**Calculated change in volume per atom and density of states near the Fermi level for point defects in crystals that contain aluminium**

Recorded below are the change in volume per atom and density of states near the Fermi level of 11 point defects in crystals that contain aluminium. Every value was calculated with r2SCAN using the unnamed code.

| crystal | crystal structure | defect | change in volume (%) | DOS within 0.4 eV of the Fermi level (states/eV per atom) |
|---|---|---|---|---|
| Al | I4/mmm | 6.25% Ir | -3.0 | 0.38 |
| Al2Pt | antifluorite | 6.25% Zn | 0.1 | 0.36 |
| Al2Cu | I4/mcm | 6.25% Ta | 2.2 | 0.34 |
| Ti2NbAl9 | C2/m | Hf-doped, cell of 36 atoms | 1.0 | 0.32 |
| TiNbAl6 | Cmmm | 4.17% Sn | 1.2 | 0.28 |
| Al3Cu2 | P-3m1 | Hg-doped, +1.6% biaxial strain in the (0001) plane, cell of 45 atoms | 0.3 | 0.25 |
| Al4CuPt3 | R3 | 12.5% Sn | 3.9 | 0.25 |
| AlCuPt2 | P4/mmm | Si-doped, cell of 32 atoms | -0.2 | 0.21 |
| TaAl4Ir5 | P4/mmm | Nb-doped, cell of 40 atoms | 0.0 | 0.19 |
| Al5W | P6_322 | Cd-doped, cell of 36 atoms | 1.1 | 0.17 |
| AlCd2AgTe4 | Pmm2 | Br-doped, cell of 32 atoms | 1.2 | 0.09 |

Whether the density of states near the Fermi level is high or low tells little about the change in volume per atom of these crystals. The density of states near the Fermi level ranges from 0.09 states/eV per atom for Br-doped AlCd2AgTe4 to 0.38 states/eV per atom for Al with 6.25% Ir.